### Calculated minimum direct gaps for crystals that contain germanium

For 14 crystals that contain germanium, the minimum direct gaps were calculated with HSEsol, using the unnamed code. The results are given in the following table. Before these calculations, the structures were relaxed with PBEsol, which is not the method used here. Mean atomic masses follow from the formulas alone and are not part of the computed results. It should be recorded that calculations of this type do not settle whether the crystals can be made, and some have not been made.

```json
[
  {"crystal": "Hf3Ge3N8", "structure": "Imm2", "minimum direct gap (eV)": 2.12, "mean atomic mass (u)": 62},
  {"crystal": "Sc2GeTe3Se", "structure": "Imm2", "minimum direct gap (eV)": 0.82, "mean atomic mass (u)": 89},
  {"crystal": "Si3Ge5Sn2", "structure": "R3m", "minimum direct gap (eV)": 0.23, "mean atomic mass (u)": 68},
  {"crystal": "ZrTiGe2O6", "structure": "Pmm2", "minimum direct gap (eV)": 3.12, "mean atomic mass (u)": 38},
  {"crystal": "GeSnSeS", "structure": "R3m", "minimum direct gap (eV)": 0.31, "mean atomic mass (u)": 76},
  {"crystal": "ZrHfGe2O6", "structure": "Pmm2", "minimum direct gap (eV)": 2.91, "mean atomic mass (u)": 51},
  {"crystal": "MgTiGeO5", "structure": "Amm2", "minimum direct gap (eV)": 4.56, "mean atomic mass (u)": 28},
  {"crystal": "SiGeN2O", "structure": "P2_1", "minimum direct gap (eV)": 5.38, "mean atomic mass (u)": 29},
  {"crystal": "GeO2", "structure": "Pbcn", "minimum direct gap (eV)": 3.72, "mean atomic mass (u)": 35},
  {"crystal": "Zr3Ge3N8", "structure": "Imm2", "minimum direct gap (eV)": 2.21, "mean atomic mass (u)": 43},
  {"crystal": "Hf4SiGeSn2O16", "structure": "P-4m2", "minimum direct gap (eV)": 5.01, "mean atomic mass (u)": 55},
  {"crystal": "In2Ge2O7", "structure": "C2/m", "minimum direct gap (eV)": 3.71, "mean atomic mass (u)": 44},
  {"crystal": "Ge2CO6", "structure": "C2", "minimum direct gap (eV)": 5.73, "mean atomic mass (u)": 28},
  {"crystal": "Ru2SiGe", "structure": "P2_1", "minimum direct gap (eV)": 0.78, "mean atomic mass (u)": 76}
]
```

- The largest minimum direct gap in the table is that of Ge2CO6, at 5.73 eV, and the smallest is that of Si3Ge5Sn2, at 0.23 eV.
- In general, the minimum direct gap is smaller where the mean atomic mass is higher.
- An exception is found in Hf4SiGeSn2O16 and ZrTiGe2O6: the mean atomic mass of Hf4SiGeSn2O16 is higher (55 u against 38 u), but its minimum direct gap of 5.01 eV is larger than the 3.12 eV of ZrTiGe2O6.
- Averaged over the 8 crystals that contain oxygen, the minimum direct gap is 4.27 eV, against 1.08 eV for the remaining crystals.